Computed mean nearest-neighbour distance and density across crystals of space group P6/mmm

We calculate mean nearest-neighbour distance and density for 21 crystals of space group P6/mmm with SevenNet-l3i5, using SevenNet 0.13.0, and list them below. Mean atomic masses come from the chemical formulas, not from the calculations.

```
crystal,mean nearest-neighbour distance (Å),mean atomic mass (u),density (g/cm³)
ErPt5,2.755,190.4,17.174
LaPt5,2.793,185.7,16.135
BaAu5,2.932,187.0,13.157
AuBi2,3.205,205.0,11.943
RhPb,2.820,155.1,11.859
GdRh5,2.704,112.0,10.733
LaPd5,2.781,111.8,9.809
LuB2,2.127,65.5,9.645
ZrCo6Ge6,2.459,67.7,8.431
LaNi5,2.522,72.1,8.403
LaCo5,2.536,72.3,8.249
TiCo6Ge6,2.436,64.4,8.228
LaRu3Si2,2.580,83.0,8.137
TaAl2,2.651,78.3,8.072
YRu3Si2,2.562,74.7,7.626
LaCu2,2.720,88.7,7.103
CrMoB4,1.942,31.9,6.445
LaZn3Si2,2.706,65.2,5.862
LaH2F,2.342,40.0,3.969
YH2F,2.214,27.5,3.235
CaSi2,2.632,32.1,2.563
```

Across the table, mean atomic masses and mean nearest-neighbour distances mostly rise together. Exceptions exist, among them ZrCo6Ge6 and CaSi2. The mean atomic mass of ZrCo6Ge6 is higher (67.7 u versus 32.1 u), while its mean nearest-neighbour distance is smaller (2.459 Å versus 2.632 Å). Of all entries, CrMoB4 shows the smallest mean nearest-neighbour distance, 1.942 Å, and AuBi2 the largest mean nearest-neighbour distance, 3.205 Å. The crystals CrMoB4 and CaSi2 have nearly the same mean atomic mass, 31.9 u and 32.1 u, but clearly different mean nearest-neighbour distances, 1.942 Å and 2.632 Å.